# Point defects in crystals that contain tin: gap between filled and empty levels and defect formation energy

For 20 point defects in crystals that contain tin, the gap between filled and empty levels and defect formation energy were calculated with r2SCAN, using GPAW. The results are given in the following table.

```json
[
  {"crystal": "TiSn3S8", "crystal structure": "R-3m", "defect": "Ti interstitial, cell of 25 atoms", "gap between filled and empty levels (eV)": 0.00, "defect formation energy (eV)": -2.23},
  {"crystal": "Ge3Sn", "crystal structure": "Cm", "defect": "Ge-on-Sn antisite (next to 3 Ge and 1 Sn), cell of 24 atoms", "gap between filled and empty levels (eV)": 0.00, "defect formation energy (eV)": -0.23},
  {"crystal": "SnTe", "crystal structure": "rock salt", "defect": "Li interstitial, cell of 33 atoms", "gap between filled and empty levels (eV)": 0.00, "defect formation energy (eV)": -0.21},
  {"crystal": "Si3Ge5Sn2", "crystal structure": "Imm2", "defect": "Ge-on-Si antisite (site 1 of 2), cell of 30 atoms", "gap between filled and empty levels (eV)": 0.33, "defect formation energy (eV)": -0.08},
  {"crystal": "Si5Sn3", "crystal structure": "P-43m", "defect": "Sn-on-Si antisite (next to 1 Si and 3 Sn), cell of 32 atoms", "gap between filled and empty levels (eV)": 0.63, "defect formation energy (eV)": 0.35},
  {"crystal": "TiSn3SeS7", "crystal structure": "Cm", "defect": "S interstitial, cell of 25 atoms", "gap between filled and empty levels (eV)": 0.56, "defect formation energy (eV)": 0.77},
  {"crystal": "SnPb2Se3", "crystal structure": "P-3m1", "defect": "Pb vacancy, cell of 23 atoms", "gap between filled and empty levels (eV)": 0.28, "defect formation energy (eV)": 1.35},
  {"crystal": "Si2GeSn", "crystal structure": "P3m1", "defect": "Si vacancy (next to 1 Ge and 3 Sn), cell of 35 atoms", "gap between filled and empty levels (eV)": 0.00, "defect formation energy (eV)": 1.41},
  {"crystal": "Si11Sn", "crystal structure": "Cm", "defect": "Si vacancy (site 11 of 11), cell of 35 atoms", "gap between filled and empty levels (eV)": 0.46, "defect formation energy (eV)": 1.45},
  {"crystal": "SnSeS", "crystal structure": "Imma", "defect": "S vacancy, cell of 23 atoms", "gap between filled and empty levels (eV)": 0.25, "defect formation energy (eV)": 1.74},
  {"crystal": "SrInSn", "crystal structure": "P6_3/mmc", "defect": "Sr vacancy (next to 6 Sn), cell of 35 atoms", "gap between filled and empty levels (eV)": 0.00, "defect formation energy (eV)": 2.69},
  {"crystal": "Si10GeSn", "crystal structure": "Cm", "defect": "Si vacancy (site 1 of 10), cell of 35 atoms", "gap between filled and empty levels (eV)": 0.00, "defect formation energy (eV)": 2.72},
  {"crystal": "PbSnS2", "crystal structure": "Amm2", "defect": "S-on-Pb antisite, cell of 24 atoms", "gap between filled and empty levels (eV)": 0.10, "defect formation energy (eV)": 2.81},
  {"crystal": "Si4GeSn", "crystal structure": "C222_1", "defect": "Sn vacancy, cell of 23 atoms", "gap between filled and empty levels (eV)": 0.00, "defect formation energy (eV)": 3.47},
  {"crystal": "YNbNi2Sn2", "crystal structure": "R3m", "defect": "Nb vacancy, cell of 23 atoms", "gap between filled and empty levels (eV)": 0.00, "defect formation energy (eV)": 3.50},
  {"crystal": "SiSnC2", "crystal structure": "P-4m2", "defect": "Sn vacancy, cell of 31 atoms", "gap between filled and empty levels (eV)": 0.16, "defect formation energy (eV)": 5.40},
  {"crystal": "Zn2SnO4", "crystal structure": "spinel", "defect": "Sn vacancy, cell of 27 atoms", "gap between filled and empty levels (eV)": 0.00, "defect formation energy (eV)": 9.35},
  {"crystal": "Cd2SnO4", "crystal structure": "spinel", "defect": "Sn vacancy, cell of 27 atoms", "gap between filled and empty levels (eV)": 0.05, "defect formation energy (eV)": 10.21},
  {"crystal": "Zn2Sn3O8", "crystal structure": "P6_3mc", "defect": "Sn vacancy, cell of 25 atoms", "gap between filled and empty levels (eV)": 0.23, "defect formation energy (eV)": 10.58},
  {"crystal": "GeSnO4", "crystal structure": "P2/c", "defect": "Ge vacancy, cell of 23 atoms", "gap between filled and empty levels (eV)": 0.38, "defect formation energy (eV)": 12.08}
]
```

The gap between filled and empty levels does not follow the defect formation energy in any evident way here. Each defect is neutral. Atoms added or removed are exchanged with the pure elements, and the energies refer to this.